**Point defects in crystals that contain titanium: distance to the site's neighbours, substitution energy and gap between filled and empty levels**

For 9 point defects in crystals that contain titanium we compute the distance to the site's neighbours, substitution energy and gap between filled and empty levels with r2SCAN, using VASP, and collect the results in the table below.

| crystal | crystal structure | defect | mean distance to neighbours (Å) | substitution energy (eV) | gap between filled and empty levels (eV) |
|---|---|---|---|---|---|
| HfTiO4 | Pmma | Pd-doped, cell of 24 atoms | 2.01 | 9.56 | 1.4 |
| Ba2HfTiO6 | Amm2 | Ni-doped, cell of 40 atoms | 1.88 | 8.82 | 1.0 |
| SrTiO3 | cubic perovskite | Sb-doped, cell of 35 atoms | 1.96 | 6.37 | 0.0 |
| Zr3TiO8 | I-42m | N-doped, cell of 24 atoms | 2.18 | 5.09 | 1.9 |
| TiSnO3 | P4mm | Ag-doped, cell of 30 atoms | 2.57 | 1.91 | 0.0 |
| LaTiNO2 | I2_12_12_1 | Zr-doped, cell of 30 atoms | 2.17 | 1.88 | 0.0 |
| Ti4Co4SbAs3 | P-43m | Ta-doped, cell of 24 atoms | 2.45 | 1.67 | 0.0 |
| TiRuTe | half-Heusler | Se-doped, cell of 24 atoms | 2.59 | 0.23 | 1.0 |
| ZrTiO4 | P2/c | Hf-doped, cell of 24 atoms | 2.20 | −0.27 | 3.5 |

Pd-doped HfTiO4 shows the highest substitution energy in the table (9.56 eV), while Hf-doped ZrTiO4 shows the lowest (−0.27 eV). Crystals with a larger distance to the site's neighbours mostly have a lower substitution energy. Ag-doped TiSnO3 and Hf-doped ZrTiO4 depart from the trend. With a distance to the site's neighbours of 2.57 Å, Ag-doped TiSnO3 exceeds Hf-doped ZrTiO4 (2.20 Å), yet the substitution energy of Ag-doped TiSnO3, 1.91 eV, is higher than that of Hf-doped ZrTiO4, −0.27 eV. Consider N-doped Zr3TiO8 and Hf-doped ZrTiO4. Their distance to the site's neighbours nearly coincides at 2.18 Å and 2.20 Å, while the substitution energy takes the distinct values 5.09 eV and −0.27 eV. The calculations treat the defects as neutral and take the pure elements as the source and sink of the exchanged atoms.